### Crystals that contain gold and their calculated density and elastic constant C13

For 16 crystals that contain gold, the density and elastic constant C13 were obtained from PET-MAD-S 1.6 calculations in UPET 0.3.1 and are collected in the following table.

```
crystal              density (g/cm³)  C13 (GPa)
Cs2AuAsCl6 (P4/mmm)             4.30       12.9
Rb2KAu3Sb2 (R-3m)               6.63       14.5
InAuS2 (P3m1)                   6.37       15.5
TlAuTe2 (I-4m2)                 8.81       31.3
Li4AuF5 (R-3m)                  5.72       34.3
InAu3Sn4 (P-3m1)                9.97       48.6
Mg2AuN (R3m)                    7.55       55.0
AuPdSnBi (P3m1)                11.39       65.7
InAgAu3 (P3m1)                 13.11       67.3
Zn3Ag3Au2 (P4mm)               11.72       85.6
ScAuC (P6_3mc)                  9.31       86.4
Zn3CdAu4 (R-3m)                13.47       91.5
ZrZn2AuPd4 (R-3m)              11.09       97.0
InCuAu2 (P4/mmm)               14.01       99.6
CuAu6 (R-3m)                   17.36      101.7
AuRu (WC type)                 16.07      174.7
```

The lowest density is obtained for Cs2AuAsCl6, with 4.30 g/cm³, and the highest for CuAu6, with 17.36 g/cm³. In most cases, the density is higher where the elastic constant C13 is higher.

An exception is found for ScAuC and AuPdSnBi. The elastic constant C13 of ScAuC is higher (86.4 GPa against 65.7 GPa), yet its density is lower (9.31 g/cm³ against 11.39 g/cm³). Another deviation is observed for ZrZn2AuPd4, whose elastic constant C13 is higher than that of InAgAu3 (97.0 GPa versus 67.3 GPa). Nevertheless, the density obtained for ZrZn2AuPd4, 11.09 g/cm³, is lower than the 13.11 g/cm³ found for InAgAu3. It should be kept in mind that such calculations give no indication of whether every one of these crystals can be synthesized. Some are known only on paper.